# Effective hole mass and mean nearest-neighbour distance of crystals of 5 elements

This entry covers 9 crystals of 5 elements. Their effective hole mass and mean nearest-neighbour distance were calculated with PBE, using VASP 6.6.1.

```json
[
  {"crystal": "KBe2BH2O3 (R32)", "hole mass (mₑ)": 2.2, "mean nearest-neighbour distance (Å)": 1.57},
  {"crystal": "YScAl3GaN6 (C2)", "hole mass (mₑ)": 0.5, "mean nearest-neighbour distance (Å)": 2.07},
  {"crystal": "ZrHfTiPb3O9 (Cm)", "hole mass (mₑ)": 0.8, "mean nearest-neighbour distance (Å)": 2.08},
  {"crystal": "KScTaBiO6 (P4mm)", "hole mass (mₑ)": 1.3, "mean nearest-neighbour distance (Å)": 2.15},
  {"crystal": "Al3B3Bi2SbAs3 (Cm)", "hole mass (mₑ)": 0.1, "mean nearest-neighbour distance (Å)": 2.26},
  {"crystal": "Al4GaIn2As6P (Cm)", "hole mass (mₑ)": 0.2, "mean nearest-neighbour distance (Å)": 2.48},
  {"crystal": "Zn3GeTeSe2S (Pm)", "hole mass (mₑ)": 0.5, "mean nearest-neighbour distance (Å)": 2.49},
  {"crystal": "Al2GaIn2As4P (Cm)", "hole mass (mₑ)": 0.1, "mean nearest-neighbour distance (Å)": 2.49},
  {"crystal": "Al2GaIn3As4P2 (C2)", "hole mass (mₑ)": 0.1, "mean nearest-neighbour distance (Å)": 2.50}
]
```

The largest mean nearest-neighbour distance here is 2.50 Å, for Al2GaIn3As4P2. The smallest is 1.57 Å, for KBe2BH2O3. Crystals with a larger mean nearest-neighbour distance mostly have a smaller effective hole mass. The tendency has exceptions. Zn3GeTeSe2S has a larger mean nearest-neighbour distance than Al3B3Bi2SbAs3, at 2.49 Å against 2.26 Å. Yet its effective hole mass is larger, at 0.5 mₑ against 0.1 mₑ. KScTaBiO6 too goes against the tendency when set beside YScAl3GaN6. It has the larger mean nearest-neighbour distance of the two, 2.15 Å compared with 2.07 Å for YScAl3GaN6. Its effective hole mass, 1.3 mₑ, is larger than the 0.5 mₑ found for YScAl3GaN6.